## Computed bulk modulus, Poisson's ratio and effective hole mass of crystals of space group P-62m

Below are the bulk modulus, Poisson's ratio and effective hole mass of 9 crystals of space group P-62m. Every value was computed with PBEsol using VASP.

```
crystal   bulk modulus (GPa)  Poisson's ratio  hole mass (mₑ)
Mg4AsBr5                29.0           0.3564             1.5
NaSrSb                  31.3           0.2055             0.2
BaNaP                   36.5           0.2301             0.3
Ba2SrCl6                40.4           0.3075             1.1
NaSrP                   40.6           0.1991             0.3
NaCaP                   45.5           0.2061             0.4
CaLiP                   53.2           0.1790             0.3
Mg6Se5S                 66.8           0.2674             0.4
Mg6SeS5                 75.5           0.2562             0.5
```

Mg4AsBr5 has the largest effective hole mass in the table, at 1.5 mₑ, while NaSrSb has the smallest effective hole mass, at 0.2 mₑ. On the whole, crystals with a higher Poisson's ratio also have a larger effective hole mass, though the trend is not strict. This does not hold for NaSrSb and CaLiP. The Poisson's ratio of NaSrSb is higher (0.2055 against 0.1790), but its effective hole mass of 0.2 mₑ is smaller than the 0.3 mₑ of CaLiP. Of the crystals in the table, 4 contain sodium. Their mean effective hole mass is 0.3 mₑ, while that of the others is 0.8 mₑ.